# Crystals that contain arsenic, formation energy and elastic constant C13

Below are 10 crystals that contain arsenic with their formation energy and elastic constant C13. I computed every value in the unnamed code at the PBEsol level.

```
crystal      structure  formation energy (eV/atom)  C13 (GPa)
KAs4IO6         P6/mmm                     -1.3437        8.4
AlGaBiAs          P3m1                     -0.0804       28.7
MgInAsSe           R3m                     -0.6476       30.7
Al3GaInAs5         R3m                     -0.3469       35.8
In2SbAs          P-4m2                      0.0229       38.5
ZrZn4Sb2As2     P4/mmm                     -0.1075       43.4
Ca3Ag3AsP2       P-62m                     -0.8162       50.6
Al3CuAs2Se2      P-4m2                     -0.5085       57.3
Zn2Ni2SbAs        P4mm                     -0.1341       87.1
Al5InAsN5         P3m1                     -0.8816      111.3
```

The formation energy ranges from -1.3437 eV/atom for KAs4IO6 up to 0.0229 eV/atom for In2SbAs. Knowing the elastic constant C13 of a crystal in this table tells little about its formation energy. I split the table into the 3 crystals that contain antimony and the others. The mean formation energy is -0.0729 eV/atom for the first group and -0.6607 eV/atom for the second. Calculations of this kind do not show whether all of these crystals can be made, and some of them exist only on paper.